For 10 films that contain germanium, the ionisation energy, mean nearest-neighbour distance and minimum direct gap were calculated with PBE+D3(BJ), using CP2K, and the results are collected in the following table.

| crystal | crystal structure | film | ionisation energy (eV) | mean nearest-neighbour distance (Å) | minimum direct gap (eV) |
|---|---|---|---|---|---|
| Ga2SiGeO7(010) | Cm | 8.1 Å | 7.530 | 1.7502 | 2.1 |
| GeO2(100) | rutile | 8.8 Å | 8.520 | 1.8776 | 1.8 |
| GeSnO4(100) | P-42_1m | 9.2 Å | 7.953 | 1.9197 | 1.3 |
| Si2GeC(11-20) | R3m | 3.5 Å | 4.886 | 1.9358 | 1.1 |
| GeSnPbC(11-20) | R3m | 4.1 Å | 4.658 | 2.2935 | 0.6 |
| SiGeC(010) | Imm2 | 3.4 Å | 3.856 | 1.9576 | 0.3 |
| Ge3Cl(111) | – | 10 Å, H-capped, Cl at the surface | 5.951 | 2.3187 | 0.3 |
| Ge3N4(0001) | P6_3/m | 4.7 Å | 6.195 | 1.8061 | 0.3 |
| Ge3F(111) | – | 10 Å, H-capped, F at the surface | 7.246 | 2.1096 | 0.3 |
| Ge3Br(111) | – | 10 Å, H-capped, Br at the surface | 5.464 | 2.3963 | 0.2 |

The minimum direct gap is largest for Ga2SiGeO7(010), at 2.1 eV, and smallest for Ge3Br(111), at 0.2 eV. In general, the mean nearest-neighbour distance decreases as the minimum direct gap increases, although the correspondence is not strict. Si2GeC(11-20) departs from this trend. Its minimum direct gap is larger than that of Ge3N4(0001) (1.1 eV against 0.3 eV), yet its mean nearest-neighbour distance is larger (1.9358 Å against 1.8061 Å).